# Young's modulus, effective hole mass and volume per atom computed for crystals of three elements

For this table I ran Quantum ESPRESSO with PBEsol on 9 crystals of three elements and took their Young's modulus, effective hole mass and volume per atom from the output.

<table>
<tr><th>crystal</th><th>Young's modulus (GPa)</th><th>hole mass (mₑ)</th><th>volume per atom (Å³)</th></tr>
<tr><td>Cd3HgS4 (P-4m2)</td><td>46.8</td><td>0.2</td><td>24.980</td></tr>
<tr><td>Ba2AuP (Heusler)</td><td>63.0</td><td>0.2</td><td>29.213</td></tr>
<tr><td>ScAgS2 (R-3m)</td><td>37.6</td><td>0.3</td><td>18.532</td></tr>
<tr><td>PbTiO3 (cubic perovskite)</td><td>253.7</td><td>0.4</td><td>12.019</td></tr>
<tr><td>RbCdBr3 (cubic perovskite)</td><td>32.6</td><td>0.5</td><td>32.566</td></tr>
<tr><td>Ba3MgO4 (Pm-3m)</td><td>110.2</td><td>0.8</td><td>18.985</td></tr>
<tr><td>CaZn3O4 (Pm-3m)</td><td>202.5</td><td>0.8</td><td>10.678</td></tr>
<tr><td>Hg3PbF8 (Pm-3m)</td><td>37.0</td><td>2.5</td><td>14.807</td></tr>
<tr><td>MgSiO3 (C2/m)</td><td>185.0</td><td>2.5</td><td>9.171</td></tr>
</table>

Where the volume per atom is larger, the Young's modulus is mostly lower. One case that goes against this is Ba2AuP and Hg3PbF8: Ba2AuP has the larger volume per atom of the two (29.213 Å³ against 14.807 Å³), yet its Young's modulus of 63.0 GPa is higher than the 37.0 GPa of Hg3PbF8. PbTiO3 comes out on top in Young's modulus at 253.7 GPa, while RbCdBr3 sits at the bottom with 32.6 GPa.